The table lists 14 crystals of space group Ibam with their formation energy and lattice parameter b. All values were calculated with PBE in GPAW.

| crystal | formation energy (eV/atom) | b (Å) |
|---|---|---|
| KAuS5 | -0.344 | 11.02 |
| Cs2CoS2 | -0.775 | 13.93 |
| Ba2SeI2 | -1.905 | 13.33 |
| Sr2ZnBi2 | -0.704 | 13.92 |
| K2ZnTe2 | -0.877 | 14.14 |
| Ba2I2O | -2.280 | 14.03 |
| KAuTe5 | -0.262 | 12.45 |
| Ba2SI2 | -1.955 | 13.48 |
| Sr2ZnP2 | -0.948 | 12.53 |
| Sr2HgP2 | -0.766 | 12.37 |
| Ca2ZnBi2 | -0.635 | 13.35 |
| Sr2CdP2 | -0.862 | 12.33 |
| K2MnTe2 | -0.747 | 14.27 |
| Ba2ZnBi2 | -0.763 | 14.53 |

No clear pattern connects the lattice parameter b with the formation energy in this table.